MACE was used with MACE-MPA-0 for all entries. The table holds elastic constant C33, volume per atom and bulk modulus. It covers 11 crystals of space group P3m1.

| crystal | C33 (GPa) | volume per atom (Å³) | bulk modulus (GPa) |
|---|---|---|---|
| AlIn2Sb2P | 84 | 30.441 | 48.5 |
| GaIn2As2N | 126 | 22.639 | 65.2 |
| AlIn2As2N | 129 | 22.487 | 71.9 |
| Ni2Ir3RuSi3 | 206 | 14.425 | 189.5 |
| NiPdGe | 111 | 14.314 | 126.2 |
| CoCuAgIr | 218 | 14.087 | 151.1 |
| ZrTaCN | 518 | 11.729 | 281.8 |
| Fe2CoNi | 319 | 11.621 | 160.4 |
| ZrTiNbN3 | 372 | 10.913 | 268.7 |
| VW2Mo3C6 | 829 | 10.120 | 409.7 |
| HfV2CN2 | 409 | 9.832 | 265.8 |

AlIn2Sb2P has the largest volume per atom in the table, at 30.441 Å³. HfV2CN2 has the smallest, at 9.832 Å³. The elastic constant C33 and the volume per atom tend to move in opposite directions. A higher elastic constant C33 usually comes with a smaller volume per atom. An exception is AlIn2As2N compared with NiPdGe. Its elastic constant C33 is higher: 129 GPa versus 111 GPa. Its volume per atom is larger: 22.487 Å³ versus 14.314 Å³.

Keep one limit in mind. The calculations do not show which crystals can be made. Some exist only in theory.